### Crystals of space group P4/mmm: calculated volume per atom, bulk modulus, shear modulus and elastic constant C13

Listed below are 9 crystals of space group P4/mmm with their volume per atom, bulk modulus, shear modulus and elastic constant C13, all calculated with MACE-MPA-0 in MACE 0.3.16.

| crystal | volume per atom (Å³) | bulk modulus (GPa) | shear modulus (GPa) | C13 (GPa) |
|---|---|---|---|---|
| Ni8CN | 10.1 | 217.49 | 81.0 | 140 |
| V13Co3 | 12.8 | 204.06 | 63.0 | 162 |
| Na2TaBiO6 | 13.7 | 136.64 | 80.1 | 44 |
| Ti6AlGaC2 | 14.2 | 159.15 | 88.6 | 96 |
| BaYAu2O5 | 15.4 | 92.68 | 26.1 | 67 |
| Ta3Ru5W2 | 15.6 | 237.65 | 77.9 | 185 |
| Sc6ZnInC2 | 18.3 | 94.81 | 72.0 | 49 |
| KLaRu2S6 | 20.7 | 84.13 | 12.7 | 70 |
| CsMg4As2P | 26.9 | 20.96 | 13.9 | 5 |

Values of bulk modulus range from 20.96 GPa for CsMg4As2P up to 237.65 GPa for Ta3Ru5W2. Across the table, bulk modulus mostly increases along with elastic constant C13, so a higher elastic constant C13 tends to mean a higher bulk modulus. KLaRu2S6 and Na2TaBiO6 run against this tendency: KLaRu2S6 has the higher elastic constant C13 of the two (70 GPa against 44 GPa), yet its bulk modulus is lower (84.13 GPa against 136.64 GPa).